# Computed effective hole mass, band gap and mean nearest-neighbour distance for a set of single layers

The table lists the effective hole mass, band gap and mean nearest-neighbour distance of 6 single layers, calculated with rev-vdW-DF2 in VASP.

| crystal | hole mass (mₑ) | band gap (eV) | mean nearest-neighbour distance (Å) |
|---|---|---|---|
| GeTe | 0.1 | 0.86 | 2.737 |
| Ga2TeS | 0.2 | 0.85 | 2.485 |
| As4Te3S3 | 0.3 | 0.95 | 2.544 |
| Sb4Se3S3 | 0.3 | 0.99 | 2.581 |
| MoO3 | 1.2 | 1.67 | 1.769 |
| FeTe2C2N2 | 1.7 | 0.96 | 1.529 |

MoO3 has the largest band gap in the table, 1.67 eV. The smallest is that of Ga2TeS, 0.85 eV. The table shows a broad positive relation between effective hole mass and band gap: a larger effective hole mass usually accompanies a larger band gap. The trend does not hold for Ga2TeS relative to GeTe: effective hole mass 0.2 mₑ against 0.1 mₑ, band gap 0.85 eV against 0.86 eV. The crystal with the larger effective hole mass thus has the smaller band gap.